**Computed band gap, electron affinity and ionisation energy of films with (110) faces**

Below are the band gap, electron affinity and ionisation energy of 15 films with (110) faces. All values were calculated at the PBEsol level with SIESTA 5.4.2. The geometries used here come from an earlier relaxation with PBE.

```
crystal        crystal structure    film  band gap (eV)  electron affinity (eV)  ionisation energy (eV)
Ba3ZnP2S(110)             P4/mmm  16.5 Å           0.55                    2.27                    2.82
ScN(110)               rock salt   6.4 Å           0.90                    2.40                    3.30
TiC(110)             zinc blende   6.7 Å           0.33                    3.05                    3.39
Sc3In2N5(110)             I4/mmm   9.2 Å           0.64                    3.47                    4.11
TlAs(110)            zinc blende   9.0 Å           0.32                    4.34                    4.66
GaAs(110)            zinc blende   6.1 Å           0.35                    4.68                    5.03
MgSnP2(110)                I-42d   6.3 Å           0.60                    4.59                    5.19
GaInN2(110)                I-42d   6.8 Å           0.85                    4.52                    5.37
GaP(110)             zinc blende   3.9 Å           1.88                    3.60                    5.48
AlCuS2(110)                I-42d   5.7 Å           1.12                    4.58                    5.69
GaN(110)             zinc blende   6.4 Å           1.56                    4.17                    5.73
SiO2(110)                 C222_1  13.2 Å           1.39                    5.17                    6.56
Al2O3(110)                  C2/m  11.4 Å           3.16                    3.42                    6.58
In2Si2O7(110)               C2/m   5.2 Å           1.76                    5.38                    7.14
NbBO4(110)              I4_1/amd   6.7 Å           2.60                    5.11                    7.72
```

Of the crystals listed, In2Si2O7(110) has the largest electron affinity, at 5.38 eV, while Ba3ZnP2S(110) has the smallest, at 2.27 eV. The ionisation energy and the electron affinity broadly rise together. Crystals with a higher ionisation energy mostly also have a larger electron affinity. Compare Al2O3(110) with GaAs(110). The ionisation energy is 6.58 eV for Al2O3(110) and 5.03 eV for GaAs(110), so it is higher for Al2O3(110), yet the electron affinity of Al2O3(110), 3.42 eV, is smaller than the 4.68 eV of GaAs(110). SiO2(110) and Al2O3(110) have nearly the same ionisation energy (6.56 eV and 6.58 eV), but clearly different electron affinities (5.17 eV and 3.42 eV). Of the crystals listed, 4 contain oxygen. Their mean electron affinity is 4.77 eV, while the others have a mean of 3.79 eV.